## Surface energy and work function of films that contain gold

Here are 9 films that contain gold together with their surface energy and work function. These values are calculated, not measured: the method is r2SCAN, and the program is the unnamed code.

\begin{tabular}{lrrrr}
\hline
crystal & crystal structure & film & surface energy (J/m²) & work function (eV) \\
\hline
Ag8Au(100) & I4/mmm & 4.3 Å & 1.07 & 4.16 \\
AgAu3(100) & I4/mmm & 8.1 Å & 1.06 & 4.79 \\
Al2Au(111) & antifluorite & 6.9 Å & 1.19 & 4.43 \\
Al2In2CoAu(11-20) & R-3m & 6.3 Å & 1.11 & 4.41 \\
Y5AuTe4(001) & I4/m & 9.1 Å & 0.57 & 3.18 \\
AuPt(11-20) & WC type & 12.5 Å & 1.42 & 5.17 \\
CuAuSn(100) & I4/mmm & 4.1 Å & 0.88 & 4.31 \\
Ag6Au7(10-11) & R-3m & 9.3 Å & 0.86 & 4.57 \\
In8Ag3Au(111) & Pm-3m & 7.6 Å & 0.58 & 4.01 \\
\hline
\end{tabular}

Comparing the columns, crystals with a higher surface energy mostly have a larger work function as well. A departure from this is found for Ag8Au(100) and Ag6Au7(10-11). Although the surface energy of Ag8Au(100) is higher (1.07 J/m² versus 0.86 J/m²), its work function is smaller (4.16 eV versus 4.57 eV). Al2Au(111) and AgAu3(100) also go against the tendency. The surface energy of Al2Au(111) is higher (1.19 J/m² versus 1.06 J/m²), and still the work function of Al2Au(111), at 4.43 eV, is smaller than that of AgAu3(100), at 4.79 eV. Compare Y5AuTe4(001) and In8Ag3Au(111). Their surface energy is nearly the same (0.57 J/m² and 0.58 J/m²), but their work function differs clearly: 3.18 eV against 4.01 eV.